**Table of Young's modulus, density, elastic constant C12 and Poisson's ratio for crystals of two elements**

Here 11 crystals of two elements are compared by their Young's modulus, density, elastic constant C12 and Poisson's ratio, each value calculated with PET-MAD-S 1.6+D3(BJ) as implemented in UPET 0.3.1.

| crystal | Young's modulus (GPa) | density (g/cm³) | C12 (GPa) | Poisson's ratio |
|---|---|---|---|---|
| SrSe (rock salt) | 77.1 | 4.57 | 14.26 | 0.22 |
| HfSe2 (CdI2 type) | 67.9 | 7.42 | 22.65 | 0.22 |
| CaS (rock salt) | 104.3 | 2.63 | 22.52 | 0.22 |
| WS2 (P6_3/mmc) | 113.4 | 7.64 | 72.18 | 0.23 |
| ZrSe2 (CdI2 type) | 57.5 | 5.43 | 21.66 | 0.24 |
| MgI2 (R-3m) | 28.2 | 4.54 | 12.63 | 0.24 |
| TaP (I4_1md) | 261.7 | 11.42 | 134.56 | 0.26 |
| AlSb (wurtzite) | 69.1 | 4.25 | 38.92 | 0.28 |
| ZnTe (R3m) | 62.1 | 5.73 | 35.24 | 0.29 |
| TiO2 (Pa-3) | 307.2 | 4.67 | 170.57 | 0.31 |
| AuI (P4_2/ncm) | 17.8 | 8.51 | 11.60 | 0.34 |

Next, set elastic constant C12 against Young's modulus. On the whole, the crystals with a higher elastic constant C12 are those with a higher Young's modulus. ZnTe runs against this trend. Its elastic constant C12 is higher than that of SrSe (35.24 GPa against 14.26 GPa), yet its Young's modulus is lower (62.1 GPa against 77.1 GPa). The elastic constant C12 ranges from 11.60 GPa for AuI up to 170.57 GPa for TiO2.